**Calculated elastic constant C12, estimated Vickers hardness, density and Poisson's ratio for crystals that contain antimony**

Table of elastic constant C12, estimated Vickers hardness, density and Poisson's ratio for 8 crystals that contain antimony. The calculations were done in UPET with PET-OMat-S.

| crystal | structure | C12 (GPa) | estimated Vickers hardness (GPa) | density (g/cm³) | Poisson's ratio |
|---|---|---|---|---|---|
| Al4SbAsP2 | I-4 | 50.2 | 5.83 | 3.229 | 0.26 |
| Ga4SbAs2P | P-42m | 38.4 | 5.65 | 4.917 | 0.23 |
| Al4SbAs2P | R3m | 37.0 | 5.44 | 3.496 | 0.26 |
| Ga7Sb3P4 | R3m | 31.9 | 5.16 | 4.706 | 0.25 |
| AlGaInSb3 | P6_3mc | 31.2 | 3.49 | 4.950 | 0.27 |
| Ga6BSb4As3 | R3m | 29.8 | 5.08 | 5.281 | 0.24 |
| Al2GaIn3Sb6 | P3m1 | 28.3 | 3.20 | 4.984 | 0.28 |
| Ga7InSb8 | F-43m | 27.5 | 4.00 | 5.307 | 0.23 |

- Ga7InSb8 comes out with the highest density, 5.307 g/cm³. The lowest density belongs to Al4SbAsP2, at 3.229 g/cm³.
- Roughly speaking, density runs against elastic constant C12: a higher elastic constant C12 mostly goes with a lower density.
- Ga4SbAs2P and Al4SbAs2P don't fit this. The elastic constant C12 of Ga4SbAs2P is higher (38.4 GPa vs. 37.0 GPa), but its density of 4.917 g/cm³ is higher than the 3.496 g/cm³ of Al4SbAs2P.
- Mean density: 4.087 g/cm³ for the 4 crystals that contain phosphorus, 5.130 g/cm³ for all others.